# Density, mean nearest-neighbour distance, formation energy and density of states near the Fermi level for crystals that contain tantalum

This table holds calculated density, mean nearest-neighbour distance, formation energy and density of states near the Fermi level for 19 crystals that contain tantalum. The method was LDA, and the program was VASP 6.6.1.

| crystal | density (g/cm³) | mean nearest-neighbour distance (Å) | formation energy (eV/atom) | DOS within 0.2 eV of the Fermi level (states/eV per atom) |
|---|---|---|---|---|
| TaNbNiMo3 (Cmm2) | 11.50 | 2.5863 | −0.02 | 0.743 |
| TaW5Mo2 (I4/mmm) | 17.28 | 2.7218 | −0.05 | 0.455 |
| Ta3Ru5W2 (P4/mmm) | 15.80 | 2.6868 | −0.07 | 0.987 |
| Ta3Au (Pm-3n) | 18.03 | 2.6488 | −0.08 | 1.357 |
| TaAs2 (I4/mmm) | 11.37 | 2.7422 | −0.33 | 0.432 |
| TiTaAl4 (Amm2) | 6.08 | 2.6862 | −0.36 | 0.409 |
| TaCoIrRu (Pmmm) | 16.54 | 2.6517 | −0.41 | 0.852 |
| TaNbVC3 (I4mm) | 9.76 | 2.1162 | −0.56 | 0.420 |
| Zr2TaWSi4 (Pm) | 8.77 | 2.5391 | −0.59 | 0.593 |
| HfTa3Al2C2 (P3m1) | 11.56 | 2.3350 | −0.63 | 0.322 |
| ZrTaAlC (P6_3mc) | 8.53 | 2.3595 | −0.66 | 0.312 |
| TaAlRu2 (Heusler) | 12.04 | 2.6382 | −0.71 | 0.043 |
| TaSiP (P4/nmm) | 9.06 | 2.5265 | −0.72 | 0.229 |
| TaWMoP3 (P3m1) | 10.60 | 2.4482 | −0.76 | 0.443 |
| TaNb2CN2 (P-3m1) | 10.53 | 2.1770 | −1.06 | 0.429 |
| HfTaAlN3 (P3m1) | 11.85 | 2.1040 | −1.62 | 0.192 |
| K2TaCl6 (Fm-3m) | 3.66 | 2.5933 | −1.80 | 0.683 |
| HfTaN2 (P-6m2) | 15.07 | 2.1947 | −1.82 | 0.313 |
| TaRuO4 (Cmmm) | 8.82 | 1.9860 | −2.29 | 0.635 |

A larger mean nearest-neighbour distance usually goes with a higher formation energy in this table. K2TaCl6 goes against this. Its mean nearest-neighbour distance is larger than that of TaNbVC3 (2.5933 Å against 2.1162 Å). Yet its formation energy is lower (−1.80 eV/atom against −0.56 eV/atom). Likewise, TiTaAl4 does not follow the tendency when set against TaNbNiMo3. Its mean nearest-neighbour distance is 2.6862 Å, while TaNbNiMo3 has 2.5863 Å. So TiTaAl4 has the larger mean nearest-neighbour distance. Its formation energy of −0.36 eV/atom is still lower than the −0.02 eV/atom of TaNbNiMo3. LDA usually gives volumes slightly smaller than measured ones. Densities therefore come out slightly too high.